Mean nearest-neighbour distance and net spin moment per atom of films with (001) faces

For 12 films with (001) faces, the mean nearest-neighbour distance and net spin moment per atom were calculated with PBE using SIESTA. The values are given below.

| crystal | crystal structure | film | mean nearest-neighbour distance (Å) | net moment per atom (μB) |
|---|---|---|---|---|
| AlCo2Ru2(001) | – | 7 Å, Co at the surface | 2.5330 | 1.2 |
| FeNi(001) | – | 9 Å, Fe at the surface | 2.4205 | 1.8 |
| CoCu2(001) | I4/mmm | 16.5 Å | 2.4939 | 0.6 |
| CoNi2CuIr(001) | – | 12 Å, Ir at the surface | 2.4541 | 0.5 |
| Cr5Se4O6(001) | – | 7 Å, Se at the surface | 1.9321 | 0.7 |
| VO2(001) | P4_2/mnm | 7.1 Å | 1.8370 | 0.2 |
| Cr5S4O6(001) | – | 7 Å, S at the surface | 1.8867 | 0.7 |
| Co2Pd3(001) | – | 10 Å, Co at the surface | 2.5902 | 1.0 |
| Mn2Fe5Ni7(001) | – | 9 Å, Mn at the surface | 2.4603 | 1.9 |
| Fe5Ni7Cu2(001) | – | 9 Å, Cu at the surface | 2.4485 | 1.3 |
| Ni2Cu3(001) | C2/m | 4.0 Å | 2.4394 | 0.2 |
| CrF2(001) | P2_1/c | 9.4 Å | 1.9759 | 1.3 |

- The net spin moment per atom of Mn2Fe5Ni7(001) (1.9 μB) and that of Ni2Cu3(001) (0.2 μB) differ clearly, even though their mean nearest-neighbour distance is almost the same (2.4603 Å and 2.4394 Å).
- No consistent tendency linking mean nearest-neighbour distance to net spin moment per atom can be made out from these data.
- Averaged over the 3 crystals that contain iron, the net spin moment per atom comes to 1.7 μB, while the other crystals give a mean of 0.7 μB.